The table lists the band gaps of 12 crystals that contain sulfur, calculated with HSE06@PBE in GPAW 26.7.0. All structures were first relaxed with PBEsol, a method other than the one used here. The calculations do not provide the mean atomic mass. It is obtained from the formula of each crystal.

| crystal | structure | mean atomic mass (u) | band gap (eV) |
|---|---|---|---|
| Rb8GeSnS8 | F-43m | 62.9 | 3.161 |
| Ag2S | Cmcm | 82.6 | 2.136 |
| Cs2TaAgS4 | Fddd | 85.4 | 3.665 |
| ZrSO | P4/nmm | 46.4 | 1.770 |
| KYSO | P2/m | 44.0 | 3.383 |
| CsAu3S2 | P-3m1 | 131.3 | 2.401 |
| Mg4TeSe2S | Pm | 51.9 | 2.704 |
| Mg5HgSe5S | Cm | 62.4 | 2.524 |
| CdS | P6_3mc | 72.2 | 2.058 |
| MgCdS2 | P-4m2 | 50.2 | 3.113 |
| MgCd2S3 | Pmn2_1 | 57.6 | 2.514 |
| CaH2CS3Cl | C2/m | 23.2 | 1.264 |

In this table, the band gap and the mean atomic mass show no clear relation. Cs2TaAgS4 shows the largest band gap, 3.665 eV. At the other end, CaH2CS3Cl has the smallest band gap, 1.264 eV.